# Barium-doped crystals that contain caesium and their change in volume per atom and distance to the site's neighbours

The table lists the change in volume per atom and distance to the site's neighbours of 6 barium-doped crystals that contain caesium. All values were calculated with PBE in GPAW 26.7.0.

```
crystal    crystal structure                                                             defect  change in volume (%)  mean distance to neighbours (Å)
Cs2TeCl6               Fm-3m                                         Ba-doped, cell of 36 atoms                  -4.0                             3.54
Cs                       hcp                                         Ba-doped, cell of 36 atoms                  -2.0                             5.34
CsKGaAgF6              F-43m                                         Ba-doped, cell of 40 atoms                   0.4                             2.92
CsRbCl2               P4/mmm  Ba-doped, +2% biaxial strain in the (001) plane, cell of 32 atoms                   1.1                             3.33
CsKF2                 P4/mmm                                         Ba-doped, cell of 32 atoms                   1.5                             2.64
CsHF2                 I4/mcm                                         Ba-doped, cell of 32 atoms                   2.1                             2.75
```

Ba-doped CsHF2 has the largest change in volume per atom in the table, 2.1 %. Ba-doped Cs2TeCl6 has the smallest, -4.0 %. The distance to the site's neighbours tends to fall as the change in volume per atom rises. When the change in volume per atom is larger, the distance to the site's neighbours is mostly smaller. Ba-doped Cs and Ba-doped Cs2TeCl6 break the pattern. The change in volume per atom is -2.0 % for Ba-doped Cs and -4.0 % for Ba-doped Cs2TeCl6. The distance to the site's neighbours is 5.34 Å for Ba-doped Cs and 3.54 Å for Ba-doped Cs2TeCl6, so that of Ba-doped Cs is larger.